Table of crystals that contain arsenic with elastic constant C44, transverse speed of sound and density

The table lists elastic constant C44, transverse speed of sound and density for 18 crystals that contain arsenic. We compute all values with PET-OMAD-S in UPET.

```json
[
  {"crystal": "W3As4", "structure": "I4/mmm", "C44 (GPa)": 84, "transverse speed of sound (km/s)": 2.8, "density (g/cm³)": 12.849},
  {"crystal": "BaCd2As2", "structure": "P-3m1", "C44 (GPa)": 24, "transverse speed of sound (km/s)": 2.0, "density (g/cm³)": 6.354},
  {"crystal": "ZnInAsTe", "structure": "R3m", "C44 (GPa)": 19, "transverse speed of sound (km/s)": 2.0, "density (g/cm³)": 5.635},
  {"crystal": "AlTlAsP", "structure": "R3m", "C44 (GPa)": 25, "transverse speed of sound (km/s)": 2.3, "density (g/cm³)": 5.632},
  {"crystal": "GaIn2As3", "structure": "P3m1", "C44 (GPa)": 24, "transverse speed of sound (km/s)": 2.2, "density (g/cm³)": 5.487},
  {"crystal": "Ga4AsPN2", "structure": "P-42m", "C44 (GPa)": 74, "transverse speed of sound (km/s)": 3.5, "density (g/cm³)": 5.398},
  {"crystal": "Al2GaBiAs2", "structure": "P3m1", "C44 (GPa)": 25, "transverse speed of sound (km/s)": 2.2, "density (g/cm³)": 5.215},
  {"crystal": "Ga4SbAs2P", "structure": "R3m", "C44 (GPa)": 32, "transverse speed of sound (km/s)": 2.6, "density (g/cm³)": 5.161},
  {"crystal": "GaIn3As2P2", "structure": "R3m", "C44 (GPa)": 25, "transverse speed of sound (km/s)": 2.4, "density (g/cm³)": 5.104},
  {"crystal": "B5SbAs2P2", "structure": "R3m", "C44 (GPa)": 90, "transverse speed of sound (km/s)": 4.6, "density (g/cm³)": 4.739},
  {"crystal": "Al2BSb2As", "structure": "P3m1", "C44 (GPa)": 30, "transverse speed of sound (km/s)": 2.7, "density (g/cm³)": 4.582},
  {"crystal": "Al3Ga2BAs6", "structure": "P3m1", "C44 (GPa)": 34, "transverse speed of sound (km/s)": 3.0, "density (g/cm³)": 4.422},
  {"crystal": "Al2GaSbAs2", "structure": "P3m1", "C44 (GPa)": 29, "transverse speed of sound (km/s)": 2.7, "density (g/cm³)": 4.399},
  {"crystal": "Al2GaAs3", "structure": "P3m1", "C44 (GPa)": 32, "transverse speed of sound (km/s)": 2.9, "density (g/cm³)": 4.220},
  {"crystal": "Al2BAs3", "structure": "P3m1", "C44 (GPa)": 38, "transverse speed of sound (km/s)": 3.3, "density (g/cm³)": 4.046},
  {"crystal": "Al2AsP", "structure": "R-3m", "C44 (GPa)": 62, "transverse speed of sound (km/s)": 3.3, "density (g/cm³)": 3.914},
  {"crystal": "Al2AsP", "structure": "F-43m", "C44 (GPa)": 51, "transverse speed of sound (km/s)": 3.6, "density (g/cm³)": 3.068},
  {"crystal": "Al5AsP4", "structure": "I-4m2", "C44 (GPa)": 54, "transverse speed of sound (km/s)": 3.9, "density (g/cm³)": 2.648}
]
```

The table shows the elastic constant C44 mostly following the transverse speed of sound: higher transverse speed of sound, higher elastic constant C44. Al2AsP (F-43m) and W3As4 do not fit the tendency. With the higher transverse speed of sound (3.6 km/s against 2.8 km/s), Al2AsP (F-43m) still has the lower elastic constant C44 (51 GPa against 84 GPa). Averaged over the 3 crystals that contain indium, the transverse speed of sound is 2.2 km/s, against 3.0 km/s for the rest.